Crystals that contain nickel: minimum optical phonon frequency and Poisson's ratio

This table lists the minimum optical phonon frequency and Poisson's ratio of 9 crystals that contain nickel. The values were calculated with EAM in LAMMPS.

```
crystal       structure  min. optical phonon at Γ (cm⁻¹)  Poisson's ratio
Ni3Cu        Cu3Au type                            202.5             0.29
CoNiPdPt           P4mm                             93.5             0.36
Fe2NiPt            Pmmm                             92.8             0.38
Fe4Co5Ni         P4/mmm                             88.5             0.35
Fe2CoNi3Pt2        Pmmm                             88.2             0.37
NiPd               C2/m                             85.8             0.37
Ni3Pd5             Cmm2                             78.2             0.37
Fe9NiPdPt          Amm2                             55.9             0.37
NiCu2Ag             R3m                             53.6             0.39
```

When the minimum optical phonon frequency is higher, the Poisson's ratio is usually lower. The trend does not hold for Fe2NiPt and NiPd. Fe2NiPt has a minimum optical phonon frequency of 92.8 cm⁻¹, while NiPd has 85.8 cm⁻¹. However, Fe2NiPt has a Poisson's ratio of 0.38, which is higher than the 0.37 of NiPd. Of all crystals in the table, Ni3Cu has the highest minimum optical phonon frequency, at 202.5 cm⁻¹. NiCu2Ag has the lowest minimum optical phonon frequency, at 53.6 cm⁻¹.